Using FLEUR with PBE, we calculated the densities of states near the Fermi level of 19 crystals of the NiAs type. Here are the numbers. The geometries come from an earlier relaxation with PBEsol. The mean atomic mass in the table comes straight from the formula, not from the calculations.

\begin{tabular}{lrr}
\hline
crystal & DOS within 0.2 eV of the Fermi level (states/eV per atom) & mean atomic mass (u) \\
\hline
InBi & 0.59 & 161.90 \\
PdBi & 0.47 & 157.70 \\
CuAu & 0.27 & 130.26 \\
CdTe & 0.20 & 120.00 \\
HgS & 0.22 & 116.33 \\
RhSn & 0.37 & 110.81 \\
LuS & 0.58 & 103.52 \\
InS & 0.33 & 73.44 \\
SiSn & 0.50 & 73.40 \\
CoSe & 0.91 & 68.95 \\
FeAs & 0.85 & 65.38 \\
MnAs & 0.71 & 64.93 \\
AlRu & 0.70 & 64.03 \\
TiSe & 0.58 & 63.42 \\
VAs & 0.66 & 62.93 \\
TiAs & 0.82 & 61.39 \\
RhB & 0.13 & 56.86 \\
SiGe & 0.36 & 50.36 \\
SiC & 0.12 & 20.05 \\
\hline
\end{tabular}

The density of states near the Fermi level is highest for CoSe (0.91 states/eV per atom) and lowest for SiC (0.12 states/eV per atom). We see no clear link between the density of states near the Fermi level and the mean atomic mass for these crystals. The 4 crystals that contain arsenic have a mean density of states near the Fermi level of 0.76 states/eV per atom, compared with 0.42 states/eV per atom for the others.